# Calculated surface energy and mean nearest-neighbour distance of films that contain iridium

In this experiment the surface energy and mean nearest-neighbour distance of 10 films that contain iridium were computed with CHGNet 0.3.0, and the chgnet package was used for all runs. The table collects the results.

| crystal | crystal structure | film | surface energy (J/m²) | mean nearest-neighbour distance (Å) |
|---|---|---|---|---|
| TiIrO4(100) | Cmmm | 9.6 Å | 0.72 | 1.9496 |
| IrWO4(100) | P-42_1m | 9.2 Å | 0.89 | 1.9597 |
| CoNiIrSi6(100) | Imm2 | 3.8 Å | 0.92 | 2.2989 |
| Ni3IrSi2Ge2(100) | I4mm | 11.6 Å | 0.46 | 2.3676 |
| PtIrSiGe(010) | P2_1/m | 5.4 Å | 0.87 | 2.4196 |
| Co3Ir2(001) | Immm | 12.9 Å | 2.16 | 2.4393 |
| Mn3Ir(0001) | P6_3/mmc | 8.0 Å | 1.31 | 2.4713 |
| Co2NiIr(110) | Pmmm | 8.4 Å | 1.45 | 2.4716 |
| Co3Ir(0001) | P6_3/mmc | 6.2 Å | 1.46 | 2.4928 |
| Al2CoIr(110) | P4/mmm | 6.2 Å | 1.17 | 2.5086 |

Of all crystals in the table, Al2CoIr(110) has the largest mean nearest-neighbour distance, at 2.5086 Å, and TiIrO4(100) the smallest, at 1.9496 Å. The surface energy and the mean nearest-neighbour distance move mostly in the same direction: a higher surface energy usually goes with a larger mean nearest-neighbour distance. The surface energy of Co3Ir2(001) is higher than that of Al2CoIr(110), 2.16 J/m² compared with 1.17 J/m², and still its mean nearest-neighbour distance is smaller: 2.4393 Å for Co3Ir2(001), 2.5086 Å for Al2CoIr(110). The comparison of IrWO4(100) with Ni3IrSi2Ge2(100) shows yet another exception of the same kind. With 0.89 J/m², IrWO4(100) has the higher surface energy (against 0.46 J/m² for Ni3IrSi2Ge2(100)), and still its mean nearest-neighbour distance, 1.9597 Å, is smaller than the 2.3676 Å obtained for Ni3IrSi2Ge2(100).